For 12 crystals of space group Imm2, the effective electron mass, volume per atom and band gap were calculated with r2SCAN in VASP 6.6.1. The values are collected in the following table.

| crystal | electron mass (mₑ) | volume per atom (Å³) | band gap (eV) |
|---|---|---|---|
| SnSiO4 | 0.71 | 21.17 | 3.53 |
| Hf2SiGeO8 | 0.45 | 10.51 | 3.16 |
| SiGe2SnO8 | 0.28 | 9.64 | 2.60 |
| Hf3Si3N8 | 0.53 | 11.11 | 1.88 |
| Na2Bi2SO3 | 0.67 | 20.15 | 1.86 |
| AlGaIn3P5 | 0.14 | 23.44 | 1.56 |
| AgAu3Bi4O8 | 0.37 | 18.02 | 1.49 |
| AlGa4As5 | 0.07 | 22.78 | 1.23 |
| BaSrPb2O6 | 0.44 | 15.40 | 0.48 |
| Li2SiTe3 | 0.32 | 29.50 | 0.43 |
| Al2In6Sb2As5P | 0.04 | 28.28 | 0.33 |
| In3SbP2 | 0.04 | 28.57 | 0.32 |

The band gap ranges from 0.32 eV for In3SbP2 to 3.53 eV for SnSiO4. For most pairs of crystals, the one with the larger band gap also has the larger effective electron mass.

The trend does not hold for SiGe2SnO8 and BaSrPb2O6. Although the band gap of SiGe2SnO8 is larger, at 2.60 eV compared with 0.48 eV, its effective electron mass is smaller: 0.28 mₑ against 0.44 mₑ. The 5 crystals that contain silicon have a mean band gap of 2.32 eV, while the others average 1.04 eV.